Data on distance to the site's neighbours and substitution energy for point defects in crystals that contain copper

Covered here: 12 point defects in crystals that contain copper, each with its distance to the site's neighbours and substitution energy as calculated by r2SCAN in the unnamed code.

| crystal | crystal structure | defect | mean distance to neighbours (Å) | substitution energy (eV) |
|---|---|---|---|---|
| CaCuO2 | P4/mmm | Ga-doped, cell of 32 atoms | 1.89 | -1.7 |
| Cu2O | Pn-3m | Mn-doped, cell of 48 atoms | 1.90 | -0.5 |
| GaInCuAgSe4 | I-4 | Cd-doped, cell of 32 atoms | 2.65 | 0.2 |
| Al2Ni3Cu3 | P-4m2 | Au-doped, cell of 32 atoms | 2.60 | 0.6 |
| Cu3PSe4 | Pmn2_1 | Pd-doped, cell of 32 atoms | 2.48 | 0.6 |
| ZnCu2SiTe4 | I-42m | Au-doped, cell of 32 atoms | 2.71 | 1.0 |
| Cu2ZnSnS4 | Pmn2_1 | In-doped, cell of 32 atoms | 2.47 | 1.3 |
| Cu2ZnSnSe4 | I-4 | B-doped, cell of 32 atoms | 2.13 | 1.4 |
| ZnCu2SiSe4 | I-4 | In-doped, cell of 32 atoms | 2.70 | 1.7 |
| AlCuPt2 | P4/mmm | Sn-doped, cell of 32 atoms | 2.76 | 1.7 |
| Cu2AgPS4 | I-42m | Hg-doped, cell of 32 atoms | 2.66 | 2.1 |
| Mg2InCuS4 | I-42m | Bi-doped, cell of 32 atoms | 2.74 | 3.6 |

As a rule, though not always, the entries with a higher substitution energy also show a larger distance to the site's neighbours. Consider B-doped Cu2ZnSnSe4 and Cd-doped GaInCuAgSe4. Although the substitution energy of B-doped Cu2ZnSnSe4 is higher (1.4 eV against 0.2 eV), its distance to the site's neighbours is smaller: 2.13 Å against 2.65 Å. At 3.6 eV, the substitution energy of Bi-doped Mg2InCuS4 is the highest listed. Ga-doped CaCuO2 sits at the other end with -1.7 eV.